# Distance to the site's neighbours and change in volume per atom calculated for point defects in crystals that contain titanium

The table contains 6 point defects in crystals that contain titanium together with their distance to the site's neighbours and change in volume per atom, which were calculated with PET-OMat-S in UPET.

<table>
<tr><th>crystal</th><th>crystal structure</th><th>defect</th><th>mean distance to neighbours (Å)</th><th>change in volume (%)</th></tr>
<tr><td>ZrTiH2</td><td>Pmmm</td><td>W-doped, cell of 32 atoms</td><td>1.845</td><td>-0.92</td></tr>
<tr><td>LiTiO2</td><td>R-3m</td><td>Al-doped, cell of 28 atoms</td><td>1.942</td><td>-1.65</td></tr>
<tr><td>BaSrTiSnO6</td><td>I-4</td><td>Sb-doped, cell of 40 atoms</td><td>2.013</td><td>1.19</td></tr>
<tr><td>Ti3C2F</td><td>P-4m2</td><td>N-doped, cell of 24 atoms</td><td>2.181</td><td>-0.83</td></tr>
<tr><td>Sc3TiN4</td><td>Pm-3m</td><td>8.33% Cd</td><td>2.326</td><td>1.29</td></tr>
<tr><td>TiZn</td><td>CsCl type</td><td>Mo-doped, cell of 32 atoms</td><td>2.762</td><td>-0.41</td></tr>
</table>

When the crystals were compared, those with a larger distance to the site's neighbours mostly also had a larger change in volume per atom. This did not hold for Al-doped LiTiO2 and W-doped ZrTiH2. The distance to the site's neighbours of Al-doped LiTiO2 was larger, 1.942 Å against 1.845 Å, yet its change in volume per atom was smaller, -1.65 % against -0.92 %. Of all the crystals in the table, Sc3TiN4 with 8.33% Cd had the largest change in volume per atom (1.29 %), and Al-doped LiTiO2 had the smallest change in volume per atom (-1.65 %).